# Films with (001) faces that contain gold compared by mean nearest-neighbour distance and surface energy

We calculate the mean nearest-neighbour distance and surface energy of 8 films with (001) faces that contain gold. We use EAM and run the calculations in LAMMPS 22 Jul 2025. The table below shows the results.

| crystal | crystal structure | film | mean nearest-neighbour distance (Å) | surface energy (J/m²) |
|---|---|---|---|---|
| Au(001) | fcc | 12.2 Å | 2.83 | 0.915 |
| Au4Pd(001) | C2/m | 18.0 Å | 2.79 | 1.141 |
| AgAu4(001) | Immm | 14.7 Å | 2.79 | 1.221 |
| Au8Pt(001) | I4/mmm | 6.1 Å | 2.76 | 1.079 |
| AgAu6(001) | C2/m | 12.7 Å | 2.78 | 1.285 |
| NiAu(001) | C2/m | 8.6 Å | 2.58 | 1.323 |
| Ta8Au(001) | I4/mmm | 3.4 Å | 2.69 | 2.257 |
| Ag3Au(001) | Pmmn | 10.0 Å | 2.81 | 1.024 |

Ta8Au(001) has the highest surface energy in the table, at 2.257 J/m². Au(001) has the lowest, at 0.915 J/m². As a rule, a higher surface energy comes with a smaller mean nearest-neighbour distance. The rule is a tendency, not a law. An exception is AgAu4(001) against Au8Pt(001): AgAu4(001) has the higher surface energy of the two (1.221 J/m² against 1.079 J/m²), yet its mean nearest-neighbour distance of 2.79 Å is larger than that of Au8Pt(001) (2.76 Å).